## Effective hole mass and minimum direct gap for a set of crystals of space group I-4

The table below lists the effective hole mass and minimum direct gap of 6 crystals of space group I-4, as calculated with mBJ in VASP. The geometries were taken from an earlier relaxation carried out with PBE.

| crystal | hole mass (mₑ) | minimum direct gap (eV) |
|---|---|---|
| Zr2HfSiO8 | 2.5 | 5.156 |
| Zn2WMoO8 | 3.5 | 3.796 |
| YNbSi2O8 | 1.8 | 3.415 |
| SiGeS4 | 1.6 | 3.339 |
| Hf5GeN8 | 1.7 | 3.036 |
| Ga5As4P | 0.2 | 1.494 |

Of the crystals listed, Zn2WMoO8 has the largest effective hole mass (3.5 mₑ), while Ga5As4P has the smallest effective hole mass (0.2 mₑ). A tendency can be seen in the table: where the minimum direct gap is larger, the effective hole mass is usually larger too. An exception to this is found in Zr2HfSiO8 and Zn2WMoO8. The minimum direct gap of Zr2HfSiO8 is larger (5.156 eV against 3.796 eV), yet its effective hole mass is smaller, at 2.5 mₑ compared with 3.5 mₑ. The table may be divided into the 3 crystals that contain oxygen and the others. The mean effective hole mass is 2.6 mₑ in the first group and 1.2 mₑ in the second. Calculations of this kind do not show whether all of these crystals can be made, and some of them exist only on paper.